The band gaps given here for 13 crystals that contain indium come from HSEsol calculations in VASP 6.6.1. Before these calculations, each structure was relaxed with PBEsol. Unlike the other columns, the mean atomic mass comes from the formula alone.

| crystal | structure | band gap (eV) | mean atomic mass (u) |
|---|---|---|---|
| InAuSb2 | P3m1 | 0.000 | 138.8 |
| In2SbAs | R3m | 0.000 | 106.6 |
| In4SbAs2P | R3m | 0.000 | 95.2 |
| InAs | wurtzite | 0.388 | 94.9 |
| In2PN | P-4m2 | 0.000 | 68.7 |
| ScIn3O6 | P-3m1 | 2.542 | 48.5 |
| GaInCu2O4 | P-3m1 | 1.829 | 47.0 |
| Y2GaInO6 | P-6m2 | 3.825 | 45.8 |
| Al3Ga2In3P3N5 | Cm | 0.000 | 45.5 |
| ScInCu2O4 | C2/m | 2.501 | 43.9 |
| Al3InP4 | P-43m | 2.326 | 40.0 |
| ScGa2InO6 | P3m1 | 3.543 | 39.5 |
| NaInSi2O6 | C2/c | 5.419 | 29.0 |

The mean atomic mass of Y2GaInO6 (45.8 u) nearly matches that of Al3Ga2In3P3N5 (45.5 u), while the band gap differs clearly, 3.825 eV against 0.000 eV. The band gap mostly falls as the mean atomic mass rises, being smaller in crystals whose mean atomic mass is higher. The tendency fails for InAs compared with Al3Ga2In3P3N5: mean atomic mass 94.9 u against 45.5 u, yet band gap 0.388 eV against 0.000 eV, so its band gap is larger despite its higher mean atomic mass. Another exception concerns Y2GaInO6, whose mean atomic mass of 45.8 u is higher than the 40.0 u of Al3InP4, but whose band gap of 3.825 eV is larger than the 2.326 eV of Al3InP4. Crystals that contain oxygen (6 in the table) average 3.276 eV in band gap, the remaining ones 0.388 eV.